Calculated change in volume per atom, substitution energy and distance to the site's neighbours across lead-doped crystals that contain selenium

This table gives the change in volume per atom, substitution energy and distance to the site's neighbours of 7 lead-doped crystals that contain selenium. Every value was computed with PET-OMat-S using UPET 0.3.1.

```
crystal      crystal structure                                                               defect  change in volume (%)  substitution energy (eV)  mean distance to neighbours (Å)
GaInCdSe4                  I-4                                           Pb-doped, cell of 35 atoms                  2.67                     1.399                           2.8188
VCu3Se4                  P-43m                                           Pb-doped, cell of 32 atoms                  7.39                     1.220                           2.8404
GaCuSe2                  I-42d  Pb-doped, −1.6% biaxial strain in the (001) plane, cell of 32 atoms                  2.79                     1.523                           2.8780
Cr2CdSe4                spinel                                           Pb-doped, cell of 28 atoms                  3.43                     0.934                           2.8890
Ga2Ag2TeSe3               Fmm2                                           Pb-doped, cell of 32 atoms                  2.29                     0.771                           2.9727
PdSe2                     Pa-3                                           Pb-doped, cell of 24 atoms                  6.02                     0.605                           2.9989
NaInSe2                   R-3m                                           Pb-doped, cell of 28 atoms                  1.72                     0.729                           3.0134
```

Crystals with a higher substitution energy mostly have a smaller distance to the site's neighbours, though there are exceptions. For Pb-doped GaCuSe2 (substitution energy 1.523 eV, distance to the site's neighbours 2.8780 Å) and Pb-doped GaInCdSe4 (substitution energy 1.399 eV, distance to the site's neighbours 2.8188 Å), the tendency fails: the higher substitution energy belongs to Pb-doped GaCuSe2, yet its distance to the site's neighbours is larger.

Energies refer to neutral defects and to atoms exchanged with the pure elements.